For 10 crystals of space group Pa-3 that contain oxygen, the mean nearest-neighbour distance and band gap were calculated with r2SCAN using VASP, and the results are gathered in the following table.

| crystal | mean nearest-neighbour distance (Å) | band gap (eV) |
|---|---|---|
| SnSe2O6 | 1.75 | 3.67 |
| PbO2 | 2.20 | 0.00 |
| RuO2 | 1.98 | 0.00 |
| SnTe2O6 | 1.89 | 4.30 |
| SiO2 | 1.82 | 5.35 |
| BaO2 | 1.90 | 3.02 |
| AlHO2 | 1.37 | 6.50 |
| ZnO2 | 1.70 | 2.79 |
| WO2 | 2.03 | 0.00 |
| SnS2O6 | 1.60 | 2.98 |

A steady rise in the band gap is found along SnS2O6 2.98 eV, SnSe2O6 3.67 eV, SnTe2O6 4.30 eV, where one element is exchanged for the next one down its group. On the whole, crystals with a larger mean nearest-neighbour distance tend to have a smaller band gap, although the tendency is not without exceptions. An exception can be seen in SnTe2O6 compared with ZnO2, since SnTe2O6 has a larger mean nearest-neighbour distance (1.89 Å as opposed to 1.70 Å) but a larger band gap (4.30 eV as opposed to 2.79 eV).